Listed: distance to the site's neighbours, change in volume per atom and maximum gap near the Fermi level of 10 point defects in crystals that contain silicon, computed with PBE in GPAW.

\begin{tabular}{lrrrrr}
\hline
crystal & crystal structure & defect & mean distance to neighbours (Å) & change in volume (\%) & max. gap near the Fermi level (eV) \\
\hline
SiC & P3m1 & Bi-doped, cell of 40 atoms & 2.16 & 3.253 & 1.649 \\
TiPtSi & I-4m2 & 25\% Ta, −0.8\% biaxial strain in the (001) plane & 2.57 & 1.118 & 0.912 \\
Si2PbN4 & I-42d & Sb-doped, cell of 28 atoms & 2.00 & -0.294 & 0.603 \\
Si5Ge3 & Cm & Al-doped, cell of 32 atoms & 2.45 & 0.371 & 0.530 \\
Si7Ge & C2/m & 3.57\% In & 2.56 & 1.760 & 0.501 \\
Si4Ge & R-3m & B-doped, cell of 30 atoms & 2.09 & -3.030 & 0.488 \\
Si5Ge & P2/m & 10\% B & 2.10 & -7.389 & 0.372 \\
Si7Ge3 & Imm2 & 7.14\% Ga & 2.43 & 1.083 & 0.333 \\
SiGe & Pm & Ga-doped, cell of 24 atoms & 2.44 & 0.996 & 0.331 \\
SiGe5 & I-4m2 & B-doped, cell of 30 atoms & 2.15 & -2.909 & 0.302 \\
\hline
\end{tabular}

A larger change in volume per atom mostly goes with a larger distance to the site's neighbours here. The trend is not followed by Bi-doped SiC and Al-doped Si5Ge3. The change in volume per atom of Bi-doped SiC is larger (3.253 %, against 0.371 % for Al-doped Si5Ge3), while the distance to the site's neighbours of Bi-doped SiC, at 2.16 Å, is smaller than the 2.45 Å of Al-doped Si5Ge3.